### Calculated bulk modulus and maximum zone-centre phonon frequency without LO shift for crystals of three elements

10 crystals of three elements with their bulk modulus and maximum zone-centre phonon frequency without LO shift, calculated with HSE06 in the unnamed code.

\begin{tabular}{lrr}
\hline
crystal & bulk modulus (GPa) & max. phonon at Γ, no LO shift (cm⁻¹) \\
\hline
LuTaN2 (P6\_3/mmc) & 278.8 & 695.83 \\
LuWO4 (Cmmm) & 203.6 & 829.43 \\
HfMoSi (P-62m) & 194.5 & 407.64 \\
Ta2Al3Pt (P6\_3/mmc) & 192.6 & 537.81 \\
HfIn3N4 (Pm-3m) & 185.6 & 490.22 \\
Nb2Al3Pt (P6\_3/mmc) & 181.6 & 535.01 \\
AlNi4Ge3 (Im-3m) & 159.2 & 288.03 \\
GaNi4Ge3 (Im-3m) & 156.6 & 226.27 \\
CoPd3Si8 (Pm-3m) & 154.9 & 402.79 \\
Cu4PdSn (C2) & 125.2 & 221.31 \\
\hline
\end{tabular}

Bulk modulus is highest for LuTaN2 (278.8 GPa) and lowest for Cu4PdSn (125.2 GPa). Mostly, a crystal with a higher bulk modulus also has a higher maximum zone-centre phonon frequency without LO shift. HfMoSi and Nb2Al3Pt go against this. HfMoSi has the higher bulk modulus (194.5 GPa against 181.6 GPa) but a lower maximum zone-centre phonon frequency without LO shift (407.64 cm⁻¹ against 535.01 cm⁻¹).